**Table of density of states near the Fermi level and formation energy for crystals that contain niobium**

Below are 9 crystals that contain niobium with their density of states near the Fermi level and formation energy. The values come from PBE calculations in CP2K 2026.2. Unlike the other columns, the mean atomic mass comes directly from the formula.

| crystal | structure | mean atomic mass (u) | DOS within 0.2 eV of the Fermi level (states/eV per atom) | formation energy (eV/atom) |
|---|---|---|---|---|
| NbO2 | P4_2/mnm | 41.6 | 0.5 | -2.487 |
| Nb3VB4 | Pm | 46.6 | 0.2 | -0.751 |
| Zr3NbC4 | R-3m | 51.8 | 0.3 | -0.865 |
| HfNbO4 | P4/mmm | 55.9 | 0.8 | -2.891 |
| Ta2NbO6 | P-3m1 | 61.2 | 0.6 | -2.356 |
| Nb4WC5 | R-3m | 61.6 | 0.4 | -0.446 |
| Nb3Al | Pm-3n | 76.4 | 1.6 | -0.183 |
| Nb2CoCu | Pm | 77.1 | 1.0 | 0.027 |
| NbTlGe2 | P6_3mc | 110.6 | 0.5 | 0.293 |

Where the formation energy is higher, the mean atomic mass is mostly higher too. Compare Nb3VB4 with HfNbO4: the formation energy is -0.751 eV/atom and -2.891 eV/atom respectively, so Nb3VB4 has the higher formation energy, yet its mean atomic mass is lower (46.6 u against 55.9 u). At 0.293 eV/atom, the formation energy of NbTlGe2 is the highest in the table. That of HfNbO4, -2.891 eV/atom, is the lowest. The 3 crystals that contain oxygen have a mean formation energy of -2.578 eV/atom. The others average -0.321 eV/atom.